Density of states near the Fermi level, density and lattice parameter a across crystals with the fluorite structure

The density of states near the Fermi level, density and lattice parameter a below are computed values. We got them with rSCAN in VASP 6.6.1, for 6 crystals with the fluorite structure. Everything is calculated except the mean atomic mass. That one you read off the formula.

```
crystal  DOS within 0.2 eV of the Fermi level (states/eV per atom)  density (g/cm³)  mean atomic mass (u)  a (Å)
LaI2                                                         1.952            5.419                130.90  7.837
LaN2                                                         1.386            5.615                 55.64  5.823
NiSi2                                                        0.273            4.894                 38.29  5.382
CoSi2                                                        0.320            5.101                 38.37  5.312
LaH2                                                         0.303            5.171                 46.98  5.657
RuSi2                                                        0.695            5.833                 52.41  5.636
```

Now compare the mean atomic mass with the density of states near the Fermi level. A higher mean atomic mass mostly comes with a higher density of states near the Fermi level. Here's an exception. The mean atomic mass of LaH2, 46.98 u, is higher than the 38.37 u of CoSi2. Even so, the density of states near the Fermi level of LaH2 is lower: 0.303 states/eV per atom, where CoSi2 has 0.320 states/eV per atom. Which crystal has the highest density of states near the Fermi level? That's LaI2, at 1.952 states/eV per atom. The lowest belongs to NiSi2, at 0.273 states/eV per atom.